## Results for crystals of four elements: band gaps

I used FLEUR with LDA to calculate the band gaps for 12 crystals of four elements. The table gives the values I obtained. For the geometry of each crystal I used structures relaxed earlier with PBEsol. I did not calculate the mean atomic mass, since it can be worked out from the chemical formula alone.

```
crystal             band gap (eV)  mean atomic mass (u)
Mg4Te2SeS (Pm)               1.67                  57.9
CrW3C2N2 (Fmm2)              0.00                  81.9
NiIr5Si3Ge3 (Imm2)           0.00                 110.2
BaCdSbF (P4/nmm)             0.17                  97.6
Zr2GaBiTe2 (P-4m2)           0.00                 119.4
TaAlNiCu (P4mm)              0.00                  82.5
ZnAl3Pd2Pt2 (Fmm2)           0.00                  93.7
BaAl2SnO6 (R32)              0.28                  40.6
Ti2SnPbO6 (Fm-3m)            1.22                  51.8
Cs2NaScCl6 (Fm-3m)           3.85                  54.6
SrLi3GaTe4 (P-43m)           0.72                  76.5
AlGa2As2P (I-4m2)            1.13                  57.9
```

When I compared the band gap with the mean atomic mass, a larger band gap was most of the time linked to a lower mean atomic mass. I noticed at least one case that does not fit. With 1.67 eV, the band gap of Mg4Te2SeS is larger than the 0.28 eV of BaAl2SnO6, but the mean atomic mass of Mg4Te2SeS is higher, at 57.9 u against 40.6 u.

Whether all of these crystals can be made is not something calculations of this kind can show, and some are known only on paper.